The table lists defect formation energy, outward shift of the neighbours and maximum shift of a host atom for 9 oxygen vacancies, calculated with MACE-MPA-0+D3(BJ) in MACE.

```
crystal	crystal structure	defect	defect formation energy (eV)	mean outward shift of neighbours (Å)	max. shift of a host atom (Å)
LaYO3	P3m1	O vacancy (3-fold site), cell of 29 atoms	5.944	0.1	0.3
Ba2TiO4	I4/mmm	O vacancy (next to 2 Ti), cell of 34 atoms	5.334	0.2	0.2
TaNbO5	Amm2	O vacancy (next to 1 Nb and 1 Ta), +2.4% biaxial strain in the (001) plane, cell of 27 atoms	5.197	0.3	0.3
ZrTi2Pb3O9	Pmm2	O vacancy (site 6 of 6), cell of 29 atoms	5.074	0.2	0.2
Zr3GeO8	I-42m	O vacancy (3-fold site), cell of 23 atoms	5.016	0.1	0.2
ZnO	Immm	O vacancy, −1% biaxial strain in the (110) plane, cell of 31 atoms	4.881	-0.1	0.1
AlGa3O6	Cm	O vacancy (site 5 of 6), cell of 29 atoms	4.871	-0.1	0.4
Mg6ZnCdO8	P4/mmm	O vacancy (next to 2 Cd and 4 Mg), cell of 31 atoms	4.529	-0.1	0.7
MgZn5O6	P3m1	O vacancy (site 1 of 6), cell of 35 atoms	4.306	-0.3	0.3
```

Crystals with a higher defect formation energy mostly have a larger outward shift of the neighbours as well. The trend fails for the O vacancy in LaYO3 against the O vacancy in TaNbO5. Defect formation energy: 5.944 eV and 5.197 eV. Outward shift of the neighbours: 0.1 Å and 0.3 Å. So the O vacancy in LaYO3 has the higher defect formation energy, yet its outward shift of the neighbours is smaller. Split by whether they contain zinc, the crystals give mean defect formation energy values of 4.572 eV (3 crystals) and 5.239 eV (the rest). Defect energies are for neutral defects, with atoms exchanged with the pure elements.